**Crystals of space group Cmmm that contain oxygen: band gaps**

Here are calculated band gaps for 13 crystals of space group Cmmm that contain oxygen. The calculations were done with HSE06@PBE in GPAW. The crystal structures were relaxed with PBEsol before these calculations. I took the mean atomic mass straight from the formula, not from the calculations. Not every crystal here is known to be makeable. Calculations like these don't answer that question, and some of the crystals exist only on paper.

| crystal | band gap (eV) | mean atomic mass (u) |
|---|---|---|
| Ta2O5 | 4.0 | 63.1 |
| La2YAl3O9 | 5.0 | 39.4 |
| Zr2HfSn3O9 | 2.7 | 57.4 |
| LiLa4AuO8 | 3.4 | 63.4 |
| TaAsO4 | 1.9 | 53.3 |
| LuNbO4 | 4.3 | 55.3 |
| GeTeO4 | 1.3 | 44.0 |
| K3TaSb2O9 | 2.2 | 45.7 |
| HfGe3O8 | 3.7 | 43.7 |
| NbAsO4 | 1.3 | 38.6 |
| TaAlO4 | 3.8 | 45.3 |
| Hf2GeSnO8 | 3.8 | 56.4 |
| Cs3TaNb2O9 | 3.2 | 60.6 |

Between mean atomic mass and band gap there is no clear pattern in this table. I would not tell K3TaSb2O9 and TaAlO4 apart by mean atomic mass (45.7 u and 45.3 u), but their band gap values, 2.2 eV and 3.8 eV, differ clearly.